Using UPET at the PET-OMAD-S level, we obtain the mean nearest-neighbour distance and surface energy for 7 films with (001) faces that contain arsenic. The table below summarizes them.

| crystal | crystal structure | film | mean nearest-neighbour distance (Å) | surface energy (J/m²) |
|---|---|---|---|---|
| LaAs(001) | rock salt | 6.2 Å | 2.9117 | 0.45 |
| YAs(001) | rock salt | 14.6 Å | 2.8388 | 0.76 |
| AlAs(001) | rock salt | 15.9 Å | 2.5580 | 0.45 |
| CdAs(001) | Pbca | 8.0 Å | 2.5350 | 0.42 |
| VAs(001) | Pnma | 12.5 Å | 2.4242 | 1.84 |
| GaAs(001) | Pa-3 | 3.5 Å | 2.4087 | 0.38 |
| CuAsS(001) | Pnma | 5.5 Å | 2.1582 | 0.98 |

Across the table, the surface energy and the mean nearest-neighbour distance vary without a recognizable pattern. The surface energy spans a range from 0.38 J/m² for GaAs(001) to 1.84 J/m² for VAs(001).